### The density of states near the Fermi level and surface energy of films with (100) faces

Calculations with PBE in VASP 6.6.1 give the density of states near the Fermi level and surface energy of 8 films with (100) faces, collected in the table.

| crystal | crystal structure | film | DOS within 0.2 eV of the Fermi level (states/eV per atom) | surface energy (J/m²) |
|---|---|---|---|---|
| Ta2Nb4C3(100) | C2/m | 8.1 Å | 0.950 | 3.450 |
| Zr2Ti2NbN5(100) | C2/m | 9.1 Å | 0.561 | 2.498 |
| AlCoAg(100) | I4mm | 4.4 Å | 1.562 | 1.723 |
| TiCu2Mo(100) | Pmn2_1 | 4.4 Å | 0.837 | 1.552 |
| MnAlGe(100) | P4/nmm | 5.8 Å | 0.820 | 1.439 |
| Nb2CN(100) | C2/m | 6.7 Å | 0.454 | 1.389 |
| LiCoAs(100) | P4/nmm | 7.5 Å | 0.585 | 1.072 |
| InAu3(100) | Pmmn | 7.2 Å | 0.424 | 0.605 |

A higher density of states near the Fermi level mostly goes with a higher surface energy. Compared with Zr2Ti2NbN5(100), TiCu2Mo(100) has a higher density of states near the Fermi level, 0.837 states/eV per atom against 0.561 states/eV per atom, and nevertheless a lower surface energy, 1.552 J/m² against 2.498 J/m². A mean surface energy of 2.446 J/m² is found for the 3 crystals that contain niobium, against 1.278 J/m² for all others. With 3.450 J/m², Ta2Nb4C3(100) shows the highest surface energy. InAu3(100) shows the lowest, with 0.605 J/m².